**Density and effective electron mass for a set of crystals that contain oxygen**

In VASP, we ran r2SCAN calculations on 16 crystals that contain oxygen. The table holds the resulting density and effective electron mass.

```
crystal     structure  density (g/cm³)  electron mass (mₑ)
Mg2TiO4         I-42d             3.02               3.489
LaLuO3           Pnma             8.18               2.158
LaLuO3         P2_1/m             8.41               1.308
ZrHf3O8          R-3m             9.74               1.266
LiBrO3            R3m             2.77               0.802
LaMgScO4       P4/nmm             5.29               0.747
ZrGe3Sn2O9       Cmmm             5.61               0.686
SiGePbO6           P2             4.25               0.669
LaYSi2O7         C2/c             4.31               0.586
BaCaScTaO6      F-43m             6.14               0.582
Li2SbAsO6         R-3             4.88               0.486
InBO3            R-3c             5.47               0.443
ScAsO4           Cmmm             4.80               0.362
Mg5Zn2O7         Immm             4.60               0.345
Ga2O3           P-3m1             5.86               0.290
SnO2         P4_2/nmc             7.29               0.182
```

The largest effective electron mass in the table belongs to Mg2TiO4 and the smallest effective electron mass to SnO2. No clear connection between the effective electron mass and the density can be seen in this table.